## Computed density and volume per atom for a set of crystals that contain germanium

For 9 crystals that contain germanium, the density and volume per atom were computed with PBE using VASP, and the results are collected in the following table.

| crystal | structure | density (g/cm³) | volume per atom (Å³) |
|---|---|---|---|
| FeGe | P2_13 | 8.4 | 12.7 |
| WGe | WC type | 13.2 | 16.1 |
| IrSi2Ge2 | Immm | 7.9 | 16.6 |
| PtGe | P2_13 | 13.2 | 16.9 |
| MgGe3N | P3m1 | 4.5 | 18.8 |
| In2GeO | P-3m1 | 6.1 | 21.7 |
| Ge2Sn | C2/m | 6.3 | 23.2 |
| Ge3P4 | P6_3/m | 3.4 | 24.1 |
| GaGe | zinc blende | 4.8 | 24.5 |

An inverse relation between volume per atom and density is observed: a larger volume per atom mostly goes with a lower density. This does not hold for Ge2Sn compared with MgGe3N. With a larger volume per atom, 23.2 Å³ versus 18.8 Å³, Ge2Sn nonetheless has a higher density, 6.3 g/cm³ versus 4.5 g/cm³. A larger volume per atom is found for Ge2Sn than for MgGe3N, yet Ge2Sn has the higher density. The cause is the mean atomic mass, which is 88 u for Ge2Sn and 51 u for MgGe3N.